The table below gives the density, maximum atomic spin moment, formation energy and degree of spin polarisation near the Fermi level of 7 crystals of space group Cmm2, as calculated with PBE in VASP.

```
crystal  density (g/cm³)  max. spin moment of an atom (μB)  formation energy (eV/atom)  degree of spin polarisation (%)
Co7Ru              9.525                               1.6                      0.0753                            15.38
MnFeCo2            8.388                               2.6                      0.0716                            14.12
Co7Cu              9.015                               1.6                      0.0637                            68.78
MnCo7              8.778                               2.7                      0.0568                            30.21
Ni3Pd5            10.615                               0.9                      0.0366                            76.51
FeCo7              8.892                               2.6                      0.0143                            65.36
Ni3Pt5            16.968                               0.9                     -0.0462                            51.06
```

The density ranges from 8.388 g/cm³ for MnFeCo2 to 16.968 g/cm³ for Ni3Pt5. The maximum atomic spin moment and the density broadly run in opposite directions: the crystals with a larger maximum atomic spin moment mostly have a lower density. An exception is seen with MnCo7 and MnFeCo2: MnCo7 has the larger maximum atomic spin moment (2.7 μB against 2.6 μB), yet its density (8.778 g/cm³) is higher than that of MnFeCo2 (8.388 g/cm³).